The table below lists the c-axis Drude plasma energy, density and Fermi velocity of 14 crystals of three elements, all calculated with r2SCAN in the unnamed code.

\begin{tabular}{lrrrr}
\hline
crystal & structure & c-axis Drude plasma energy (eV) & density (g/cm³) & mean Fermi velocity (×10⁵ m/s) \\
\hline
Zr2TiZn & P4/mmm & 3.453 & 6.286 & 2.77 \\
Ti2InN & R3m & 2.523 & 6.514 & 2.87 \\
Nb2CuRu & P4/mmm & 3.193 & 9.418 & 3.23 \\
NbCo2Rh & P4/mmm & 4.907 & 10.278 & 3.48 \\
Ti2AlN & R3m & 2.904 & 4.341 & 3.80 \\
Ta2RuW & P4/mmm & 4.016 & 16.510 & 4.26 \\
Sc2AsO & R-3m & 4.368 & 4.868 & 4.55 \\
Zr2CN & R3m & 4.166 & 5.476 & 4.76 \\
TiTaW2 & P4/mmm & 8.095 & 15.124 & 4.92 \\
PtRhIr2 & P4mm & 6.878 & 19.731 & 5.08 \\
NbAlRh2 & P4/mmm & 6.571 & 9.367 & 6.02 \\
Al2PtW & P4/mmm & 7.223 & 12.343 & 7.03 \\
AuPd2Sn & P-6m2 & 5.674 & 12.093 & 7.12 \\
LaZrN2 & R-3m & 5.310 & 7.331 & 7.37 \\
\hline
\end{tabular}

As a rule, though not in every case, the crystals with a higher Fermi velocity are also those with a higher c-axis Drude plasma energy. LaZrN2 and TiTaW2 run against this tendency. Although the Fermi velocity of LaZrN2 is higher, 7.37 ×10⁵ m/s as against 4.92 ×10⁵ m/s, its c-axis Drude plasma energy (5.310 eV) is lower than that of TiTaW2 (8.095 eV). At one end of the range sits TiTaW2, whose c-axis Drude plasma energy is 8.095 eV, and at the other end sits Ti2InN, with 2.523 eV. Taken as a group, the 3 crystals that contain tungsten average 6.445 eV in c-axis Drude plasma energy, against 4.541 eV for all other entries.